Computed mean nearest-neighbour distance and Fermi velocity of selected crystals of space group Cmmm

For 9 crystals of space group Cmmm, the mean nearest-neighbour distance and Fermi velocity were calculated with VASP 6.6.1 at the PBE level and are given in the table.

| crystal | mean nearest-neighbour distance (Å) | mean Fermi velocity (×10⁵ m/s) |
|---|---|---|
| AlAg | 2.749 | 10.76 |
| NbAl | 2.821 | 5.15 |
| ZrTa | 2.950 | 4.17 |
| HfTa | 2.952 | 4.04 |
| NbV | 2.671 | 3.99 |
| TiTa | 2.841 | 3.46 |
| Co2PdPt | 2.658 | 3.15 |
| CoNiPt2 | 2.652 | 2.96 |
| CoCu2Pt | 2.590 | 2.69 |

The mean nearest-neighbour distance is largest for HfTa (2.952 Å) and smallest for CoCu2Pt (2.590 Å). For most crystals in the table, a larger mean nearest-neighbour distance corresponds to a higher Fermi velocity. HfTa has a larger mean nearest-neighbour distance than AlAg (2.952 Å against 2.749 Å), but its Fermi velocity is lower (4.04 ×10⁵ m/s against 10.76 ×10⁵ m/s). For TiTa 2.841 Å, ZrTa 2.950 Å, HfTa 2.952 Å, where only one element changes down its group, the mean nearest-neighbour distance becomes larger at every step.